**The band gaps of crystals that contain scandium**

Calculations with r2SCAN in VASP 6.6.1 have given us the band gaps of 13 crystals that contain scandium, which are set out in the table below. Before these calculations, the crystal structures had been relaxed with PBEsol. Unlike the other columns, the mean atomic mass was not calculated but taken from the formula of each crystal.

| crystal | band gap (eV) | mean atomic mass (u) |
|---|---|---|
| ScNbO4 (P-4m2) | 2.24 | 34 |
| RbScS2 (R-3m) | 2.09 | 49 |
| ScAlO3 (C2/m) | 4.85 | 24 |
| Sc3NO3 (R-3m) | 2.32 | 28 |
| ScTiCu2 (P4/mmm) | 0.00 | 55 |
| LaScAl2O6 (Imm2) | 4.24 | 33 |
| ScNbSi2O8 (I-4m2) | 3.42 | 27 |
| Sc2GeSnSb2Te8 (C222) | 0.00 | 110 |
| ScZrGa2 (Pmmm) | 0.00 | 69 |
| ScTiInC (P-6m2) | 0.00 | 55 |
| MgSc4ZnSe8 (F-43m) | 0.93 | 64 |
| Sc3AlN4 (P4/mmm) | 0.47 | 27 |
| ScAlGaInN4 (Imma) | 2.51 | 39 |

The 5 crystals that contain oxygen have a mean band gap of 3.41 eV, against 0.75 eV for the remaining ones. There is a general tendency for the mean atomic mass to be lower where the band gap is larger, even if not every crystal follows it. Against this trend, ScAlGaInN4 combines a larger band gap than Sc3AlN4 (2.51 eV versus 0.47 eV) with a mean atomic mass that is higher (39 u versus 27 u).